## Calculated mean nearest-neighbour distance and surface energy for films with (001) faces that contain copper

These 12 films with (001) faces that contain copper are listed with their mean nearest-neighbour distance and surface energy, which we calculated with r2SCAN in the unnamed code.

| crystal | crystal structure | film | mean nearest-neighbour distance (Å) | surface energy (J/m²) |
|---|---|---|---|---|
| Zn2CuAs2O8(001) | P-1 | 18.8 Å | 1.7455 | 0.38 |
| TiCu(001) | P4/nmm | 11.8 Å | 2.5691 | 2.71 |
| Cu3Sn(001) | Pmmn | 9.6 Å | 2.5706 | 0.87 |
| V3Cu2(001) | I4/mmm | 6.9 Å | 2.5503 | 2.35 |
| Nb2Cu3O8(001) | P-1 | 5.8 Å | 1.8503 | 0.82 |
| Sr2CuO3(001) | Immm | 6.3 Å | 2.1421 | 0.71 |
| CuPSe(001) | Pnma | 5.4 Å | 2.1767 | 0.97 |
| CuWO4(001) | P2/c | 5.0 Å | 1.7935 | 0.77 |
| Cu(001) | fcc | 14.3 Å | 2.5089 | 1.76 |
| Al2Cu2Pt(001) | C2/m | 4.5 Å | 2.4861 | 1.72 |
| MgAl2Cu(001) | Cmcm | 7.0 Å | 2.4714 | 1.56 |
| Ba2CuP2O8(001) | C2/m | 13.2 Å | 1.7344 | 0.37 |

The mean nearest-neighbour distance spans from Ba2CuP2O8(001), at 1.7344 Å, to Cu3Sn(001), at 2.5706 Å. On the whole, the crystals with a higher surface energy are also the ones with a larger mean nearest-neighbour distance. Take Cu(001) and Cu3Sn(001): the surface energy is higher for Cu(001) (1.76 J/m² against 0.87 J/m²), but the mean nearest-neighbour distance is smaller (2.5089 Å against 2.5706 Å).